## The formation energies of crystals of space group R-3m that contain phosphorus

The table lists the formation energies of 10 crystals of space group R-3m that contain phosphorus, calculated with PBEsol in Quantum ESPRESSO. Of the listed quantities, the mean atomic mass is the one that does not depend on the calculations, since the formula determines it.

| crystal | formation energy (eV/atom) | mean atomic mass (u) |
|---|---|---|
| YZnPO | -1.94 | 50.31 |
| Ba2PCl | -1.71 | 85.27 |
| Mn2PF | -0.58 | 39.96 |
| Li9PN2 | -0.42 | 10.12 |
| SrAg4P2 | -0.30 | 83.01 |
| Mn2PCl | -0.28 | 44.08 |
| Mn2PBr | -0.24 | 55.19 |
| Ga2PN | 0.08 | 46.11 |
| Cu6AsP3 | 0.11 | 54.91 |
| InBP2 | 0.35 | 46.89 |

No crystal in the table has a formation energy above that of InBP2, which is 0.35 eV/atom, and none has one below that of YZnPO, which is -1.94 eV/atom. In this table, the mean atomic mass and the formation energy show no clear relation to each other. Going down the group in the series Mn2PF -0.58 eV/atom, Mn2PCl -0.28 eV/atom, Mn2PBr -0.24 eV/atom, the formation energy rises without interruption.